## A table of crystals that contain oxygen with minimum direct gaps

The minimum direct gaps below are computed values. We got them with LDA in Quantum ESPRESSO, for 8 crystals that contain oxygen. The geometries here were relaxed with rVV10 first. These calculations used them as they were. One column doesn't come from the calculations: the mean atomic mass. You get that from the formula.

| crystal | structure | minimum direct gap (eV) | mean atomic mass (u) |
|---|---|---|---|
| CaSnO2 | P4mm | 1.8 | 48 |
| GeSnO2 | P4mm | 2.1 | 56 |
| SrSnO2 | P4mm | 1.5 | 60 |
| SnO | P4/nmm | 2.0 | 67 |
| WO2 | R3m | 1.4 | 72 |
| BaSnO2 | P4mm | 1.3 | 72 |
| TaPb2BiO6 | Pmm2 | 1.6 | 90 |
| PbO | P4/nmm | 2.0 | 112 |

In this set of crystals, the mean atomic mass and the minimum direct gap don't show a clear connection. Follow one element down its group: CaSnO2 1.8 eV, SrSnO2 1.5 eV, BaSnO2 1.3 eV. The minimum direct gap decreases at every step. Which crystal has the largest minimum direct gap? That's GeSnO2, at 2.1 eV. The smallest belongs to BaSnO2, at 1.3 eV.